## Layer spacing and energy above the bulk of sheets that contain tin

The table lists the layer spacing and energy above the bulk of 9 sheets that contain tin. All values were calculated with PBE+D3 in CP2K 2026.2.

```json
[
  {"crystal": "SnO", "form": "2 layers", "layer spacing (Å)": 4.88, "energy above the bulk (J/m²)": 0.44},
  {"crystal": "ZnSn3O4", "form": "2 layers", "layer spacing (Å)": 4.79, "energy above the bulk (J/m²)": 0.37},
  {"crystal": "Sn2Se3S", "form": "2 layers", "layer spacing (Å)": 6.07, "energy above the bulk (J/m²)": 0.34},
  {"crystal": "SnS2", "form": "4 layers", "layer spacing (Å)": 5.85, "energy above the bulk (J/m²)": 0.34},
  {"crystal": "SnSe2", "form": "2 layers", "layer spacing (Å)": 6.16, "energy above the bulk (J/m²)": 0.33},
  {"crystal": "SnSeS", "form": "3 layers", "layer spacing (Å)": 6.05, "energy above the bulk (J/m²)": 0.32},
  {"crystal": "Sn4SeS7", "form": "2 layers", "layer spacing (Å)": 5.91, "energy above the bulk (J/m²)": 0.32},
  {"crystal": "ZnSnBr6", "form": "2 layers", "layer spacing (Å)": 6.27, "energy above the bulk (J/m²)": 0.21},
  {"crystal": "BaSnF4", "form": "2 layers", "layer spacing (Å)": 10.82, "energy above the bulk (J/m²)": 0.21}
]
```

The data show a tendency for the energy above the bulk and the layer spacing to move in opposite directions. A crystal with a higher energy above the bulk mostly has a smaller layer spacing. One exception concerns Sn2Se3S and Sn4SeS7. Of the two, Sn2Se3S has the higher energy above the bulk, at 0.34 J/m² compared with 0.32 J/m². Its layer spacing of 6.07 Å is nevertheless larger than the 5.91 Å found for Sn4SeS7.